Below are 12 crystals of two elements, each with its net spin moment per atom and density of states near the Fermi level as calculated with LDA in CP2K. Before these calculations, we relax all crystal structures with PBE.

| crystal | net moment per atom (μB) | DOS within 0.2 eV of the Fermi level (states/eV per atom) |
|---|---|---|
| MnAs (NiAs type) | 1.51 | 0.627 |
| Ni5Cu3 (I4/mmm) | 0.25 | 1.302 |
| AlFe (CsCl type) | 0.37 | 1.122 |
| FeCu4 (R-3m) | 0.00 | 1.045 |
| V3Ga (Pm-3n) | 0.00 | 1.925 |
| CrPb (NiAs type) | 1.75 | 0.796 |
| VO2 (rutile) | 0.33 | 0.538 |
| FeO (P4_2/mmc) | 1.17 | 1.026 |
| FeO (rock salt) | 2.00 | 0.671 |
| FeB (Pnma) | 0.61 | 0.827 |
| FeO (NiAs type) | 2.00 | 0.534 |
| V3Ga (P6_3/mmc) | 0.00 | 1.795 |

- The density of states near the Fermi level hardly separates VO2 (0.538 states/eV per atom) from FeO (NiAs type) (0.534 states/eV per atom), while the net spin moment per atom does: 0.33 μB against 2.00 μB.
- A higher density of states near the Fermi level tends to go with a smaller net spin moment per atom in this table.
- CrPb departs from this tendency: its density of states near the Fermi level is higher than that of VO2 (0.796 states/eV per atom against 0.538 states/eV per atom), yet its net spin moment per atom is larger (1.75 μB against 0.33 μB).
- Ni5Cu3 and FeCu4 also depart from the tendency: Ni5Cu3 has the higher density of states near the Fermi level (1.302 states/eV per atom against 1.045 states/eV per atom), yet its net spin moment per atom is larger (0.25 μB against 0.00 μB).
- Averaged over the 3 crystals that contain vanadium, the net spin moment per atom is 0.11 μB, compared with 1.07 μB for the rest.